I ran LDA calculations in VASP for 8 films with (10-10) faces. The table gives their ionisation energy and band gap. Before these calculations, the structures were relaxed with PBE.

| crystal | crystal structure | film | ionisation energy (eV) | band gap (eV) |
|---|---|---|---|---|
| GaN(10-10) | wurtzite | 5.6 Å | 6.038 | 1.73 |
| AlIn5N6(10-10) | P31m | 15.8 Å | 5.683 | 0.45 |
| SiGe3(10-10) | P6_3mc | 13.9 Å, H-capped | 4.472 | 0.53 |
| InSb(10-10) | wurtzite | 16.2 Å | 4.722 | 0.21 |
| AlN(10-10) | wurtzite | 8.1 Å | 5.925 | 2.51 |
| BP(10-10) | wurtzite | 16.6 Å | 5.116 | 0.41 |
| ScInS3(10-10) | P6_3/mmc | 14.4 Å | 5.796 | 0.77 |
| KAlMo2O8(10-10) | P-3m1 | 9.7 Å | 6.667 | 0.59 |

Crystals with a higher ionisation energy mostly have a larger band gap as well. It is a tendency, not a strict rule. Compare BP(10-10) with SiGe3(10-10). BP(10-10) has the higher ionisation energy of the two, 5.116 eV against 4.472 eV. Its band gap is still smaller, 0.41 eV against 0.53 eV. Averaged over the 3 crystals that contain aluminium, the ionisation energy is 6.092 eV. For the rest it is 5.229 eV.